Table of change in volume per atom, substitution energy and maximum gap near the Fermi level for magnesium-doped crystals

We calculated change in volume per atom, substitution energy and maximum gap near the Fermi level for 10 magnesium-doped crystals. The method was PBE. The program was Quantum ESPRESSO 7.5. The results are listed below.

| crystal | crystal structure | defect | change in volume (%) | substitution energy (eV) | max. gap near the Fermi level (eV) |
|---|---|---|---|---|---|
| Y2O3 | Ia-3 | Mg-doped, cell of 40 atoms | -1.13 | 5.23 | 4.0 |
| AlF3 | ReO3 type | Mg-doped, cell of 32 atoms | 2.99 | 4.20 | 7.3 |
| Na2LiF3 | P-3m1 | Mg-doped, cell of 24 atoms | 6.72 | 1.88 | 5.7 |
| NaLiAl2O4 | Pc | Mg-doped, cell of 32 atoms | 1.58 | 1.65 | 3.6 |
| Ga2InN3 | P6_3mc | Mg-doped, cell of 36 atoms | 0.49 | 0.63 | 0.7 |
| ScAlGa2O6 | R3 | Mg-doped, cell of 40 atoms | -0.52 | 0.29 | 3.8 |
| NaLiNb2O6 | R3 | Mg-doped, cell of 40 atoms | -0.55 | -0.23 | 2.9 |
| NaBiO3 | R-3 | Mg-doped, cell of 30 atoms | -2.56 | -1.96 | 0.7 |
| Zn2Al3GaO8 | R-3m | Mg-doped, cell of 28 atoms | -0.10 | -2.53 | 3.6 |
| TiFeO3 | R3c | Mg-doped, cell of 40 atoms | 0.20 | -3.62 | 0.9 |

The substitution energy ranges from -3.62 eV for Mg-doped TiFeO3 to 5.23 eV for Mg-doped Y2O3. The substitution energies mostly follow the maximum gaps near the Fermi level. A crystal with a larger maximum gap near the Fermi level usually has a higher substitution energy. Mg-doped Zn2Al3GaO8 and Mg-doped Ga2InN3 are one exception to this. The maximum gap near the Fermi level of Mg-doped Zn2Al3GaO8 is larger (3.6 eV against 0.7 eV). Its substitution energy is lower (-2.53 eV against 0.63 eV).

Only neutral defects are included. The reservoir for exchanged atoms is the pure elements.